Calculated bulk modulus, elastic constant C33 and elastic constant C11 for crystals of three elements

The workflow computed bulk modulus, elastic constant C33 and elastic constant C11 for 11 crystals of three elements. It used EAM as the method and LAMMPS 22 Jul 2025 as the program. The results are collected in the following table. The mean atomic mass is fixed by the composition. The calculations play no part in it.

| crystal | bulk modulus (GPa) | C33 (GPa) | C11 (GPa) | mean atomic mass (u) |
|---|---|---|---|---|
| TiAlCu2 (P4/mmm) | 82 | 85.31 | 130 | 50.49 |
| AlAuPd6 (P4/mmm) | 166 | 198.90 | 199 | 107.81 |
| Fe2CoNi (P3m1) | 138 | 261.35 | 205 | 57.33 |
| AlNi6Pt (P4/mmm) | 160 | 199.83 | 207 | 71.78 |
| Fe4Co3Pd (P4/mmm) | 186 | 222.80 | 219 | 63.32 |
| Fe2Pd9Pt (P4/mmm) | 200 | 242.02 | 249 | 105.38 |
| ZrTiTa12 (R-3) | 177 | 287.45 | 272 | 165.04 |
| Fe2Co2Ni3 (I4mm) | 158 | 191.21 | 277 | 57.95 |
| Co2NiCu (R-3m) | 161 | 295.63 | 280 | 60.03 |
| CoNi2Pt2 (R3m) | 197 | 293.11 | 295 | 113.30 |
| Fe8W3Mo (P3m1) | 241 | 378.42 | 386 | 91.19 |

The bulk modulus ranges from 82 GPa for TiAlCu2 to 241 GPa for Fe8W3Mo. The bulk modulus and the mean atomic mass mostly rise together. Where the bulk modulus is higher, the mean atomic mass is usually higher too. Fe8W3Mo and ZrTiTa12 are an example of an exception. Although the bulk modulus of Fe8W3Mo is higher, at 241 GPa against 177 GPa, its mean atomic mass is lower, at 91.19 u against 165.04 u. Another exception is Fe4Co3Pd compared with AlAuPd6. Fe4Co3Pd has the higher bulk modulus, at 186 GPa against 166 GPa. Its mean atomic mass is nonetheless lower, at 63.32 u against 107.81 u. The mean bulk modulus is 136 GPa for the 3 crystals that contain aluminium and 182 GPa for all others.